The table below lists the calculated mean nearest-neighbour distance, surface energy and band gap of 10 films with (001) faces that contain oxygen, obtained with PBE in the unnamed code.

```
crystal       crystal structure    film  mean nearest-neighbour distance (Å)  surface energy (J/m²)  band gap (eV)
SrMoO4(001)              I4_1/a   9.1 Å                                 1.91                  0.380          3.669
SrMgO2(001)                Pnma   5.7 Å                                 2.03                  0.913          2.880
MoPbO4(001)              I4_1/a   9.2 Å                                 1.92                  0.236          2.708
YTaO4(001)                 P2_1  10.8 Å                                 2.03                  1.671          2.432
HfTiO4(001)                P2/c  10.3 Å                                 1.95                  1.037          2.267
GeO2(001)                  C2/m   6.4 Å                                 1.83                  0.265          1.778
MgGeO3(001)                C2/m   5.7 Å                                 1.80                  0.947          1.691
In2MoO6(001)           P4_2/mnm   4.8 Å                                 1.98                  1.299          0.944
TiV3O8(001)                Immm   9.8 Å                                 1.87                  0.369          0.000
HfNbO4(001)              I4_1/a   7.8 Å                                 1.97                  0.872          0.000
```

No obvious connection between the band gap and the mean nearest-neighbour distance emerges from these values.